### Density of states near the Fermi level, work function and surface energy of films with (010) faces

Below are density of states near the Fermi level, work function and surface energy of 10 films with (010) faces. None of the values is measured. They were computed in GPAW with PBEsol.

| crystal | crystal structure | film | DOS within 0.2 eV of the Fermi level (states/eV per atom) | work function (eV) | surface energy (J/m²) |
|---|---|---|---|---|---|
| NbWMo2(010) | Cmmm | 9.0 Å | 0.77 | 4.7 | 3.07 |
| NiPdSi2(010) | Pmc2_1 | 17.5 Å | 0.41 | 4.4 | 2.03 |
| In2SbAs(010) | Cm | 8.5 Å | 0.44 | 4.4 | 0.45 |
| Ba3Al2Si2(010) | Immm | 12.5 Å | 0.70 | 3.1 | 0.80 |
| Pd5PtGe3(010) | Amm2 | 11.5 Å | 0.30 | 4.8 | 1.54 |
| CoCuSi2(010) | Pmn2_1 | 5.2 Å | 0.80 | 4.9 | 2.05 |
| CaSn(010) | Cmcm | 5.7 Å | 0.44 | 2.5 | 0.46 |
| Sc3CoC4(010) | Immm | 6.4 Å | 0.66 | 4.1 | 2.65 |
| NaMnH4(010) | Cmmm | 6.8 Å | 0.21 | 4.6 | 0.12 |
| Nb2WMo3(010) | Cmm2 | 6.8 Å | 0.97 | 4.8 | 3.04 |

For density of states near the Fermi level, Nb2WMo3(010) leads with 0.97 states/eV per atom. NaMnH4(010) comes last with 0.21 states/eV per atom. The trend is positive. A higher density of states near the Fermi level usually comes with a higher surface energy. Compare In2SbAs(010) with Pd5PtGe3(010). The density of states near the Fermi level of In2SbAs(010) is higher, at 0.44 states/eV per atom against 0.30 states/eV per atom. The surface energy of In2SbAs(010) is lower, at 0.45 J/m² against 1.54 J/m². This breaks the trend.